Here we look at 9 crystals of space group Cm that contain sulfur. Their formation energy and maximum atomic spin moment were calculated in VASP 6.6.1 with PBEsol, and the table below shows the results. Only the mean atomic mass stands apart here, as it is obtained from the formula and not from the calculations.

| crystal | mean atomic mass (u) | formation energy (eV/atom) | max. spin moment of an atom (μB) |
|---|---|---|---|
| CaMnSeS | 52 | −1.20 | 4.2 |
| MnZnS2 | 46 | −0.66 | 4.0 |
| Cs4Fe2S5 | 73 | −0.71 | 3.1 |
| CdFeSeS | 70 | −0.27 | 3.0 |
| Cs4Cr2S5 | 72 | −0.81 | 2.8 |
| LiCrSeS | 42 | −0.92 | 2.7 |
| Cs4V2S5 | 72 | −0.88 | 1.7 |
| TiNb2VS8 | 45 | −0.91 | 0.8 |
| GaMo4Se4S4 | 69 | −0.71 | 0.2 |

The maximum atomic spin moment and the mean atomic mass do not appear to be related in any clear way for these crystals. As for the maximum atomic spin moment, the two ends of the range are marked by CaMnSeS with 4.2 μB and by GaMo4Se4S4 with 0.2 μB.